For 8 crystals that contain molybdenum, the Sommerfeld coefficient, maximum instantaneous d-shell moment and maximum lasting d-shell moment listed here come from calculations with PBEsol+DMFT, carried out in w2dynamics. The crystal structures used here had previously been brought to equilibrium with r2SCAN. The DMFT results are for the paramagnetic state at 600 K.

```json
[
  {"crystal": "WMoSi2Ge2 (Cmmm)", "Sommerfeld coefficient γ (mJ/(K²·mol of atoms))": 0.212, "max. instantaneous moment of a d shell (μB)": 1.69, "max. lasting moment of a d shell (μB)": 0.000},
  {"crystal": "MoP2 (C2/m)", "Sommerfeld coefficient γ (mJ/(K²·mol of atoms))": 0.594, "max. instantaneous moment of a d shell (μB)": 1.71, "max. lasting moment of a d shell (μB)": 0.062},
  {"crystal": "Mo2C (CdI2 type)", "Sommerfeld coefficient γ (mJ/(K²·mol of atoms))": 1.211, "max. instantaneous moment of a d shell (μB)": 1.75, "max. lasting moment of a d shell (μB)": 0.075},
  {"crystal": "TaMoN2 (P-6m2)", "Sommerfeld coefficient γ (mJ/(K²·mol of atoms))": 1.319, "max. instantaneous moment of a d shell (μB)": 1.68, "max. lasting moment of a d shell (μB)": 0.109},
  {"crystal": "Ta3MoSi2 (Fmm2)", "Sommerfeld coefficient γ (mJ/(K²·mol of atoms))": 2.058, "max. instantaneous moment of a d shell (μB)": 1.76, "max. lasting moment of a d shell (μB)": 0.140},
  {"crystal": "VMo2N3 (R32)", "Sommerfeld coefficient γ (mJ/(K²·mol of atoms))": 1.565, "max. instantaneous moment of a d shell (μB)": 1.71, "max. lasting moment of a d shell (μB)": 0.176},
  {"crystal": "Zr2Mo2C3N (R-3m)", "Sommerfeld coefficient γ (mJ/(K²·mol of atoms))": 0.936, "max. instantaneous moment of a d shell (μB)": 1.77, "max. lasting moment of a d shell (μB)": 0.181},
  {"crystal": "Ca3HfMoO7 (I4mm)", "Sommerfeld coefficient γ (mJ/(K²·mol of atoms))": 1.392, "max. instantaneous moment of a d shell (μB)": 1.89, "max. lasting moment of a d shell (μB)": 1.000}
]
```

The largest maximum instantaneous d-shell moment in the table belongs to Ca3HfMoO7, at 1.89 μB, while TaMoN2 sits at the other end with 1.68 μB. In most cases, the crystals with the larger maximum instantaneous d-shell moment are also the ones with the larger maximum lasting d-shell moment. Not every crystal follows suit. Although MoP2 exceeds TaMoN2 in maximum instantaneous d-shell moment, with 1.71 μB against 1.68 μB, its maximum lasting d-shell moment of 0.062 μB is smaller than that of TaMoN2, which is 0.109 μB.